**Calculated Fermi velocity, lattice parameter b and lattice parameter c of crystals of space group P2_1/m**

This table holds the Fermi velocity, lattice parameter b and lattice parameter c for 9 crystals of space group P2_1/m. None of it is measured: the numbers were computed with PBEsol, using Quantum ESPRESSO.

```
crystal,mean Fermi velocity (×10⁵ m/s),b (Å),c (Å)
ZrNb,3.181,4.60,5.77
HfNb,2.977,4.64,5.75
TaNb,4.290,4.62,5.45
NbW,6.516,4.51,5.32
TaW,5.686,4.53,5.30
TiW,3.363,4.46,5.22
WMo,7.407,4.45,5.20
NbV,3.180,4.39,5.16
TaV,3.275,4.41,5.14
```

We see no clear connection between the Fermi velocity and the lattice parameter c in these crystals. The highest Fermi velocity belongs to WMo, with 7.407 ×10⁵ m/s, and the lowest Fermi velocity to HfNb, with 2.977 ×10⁵ m/s.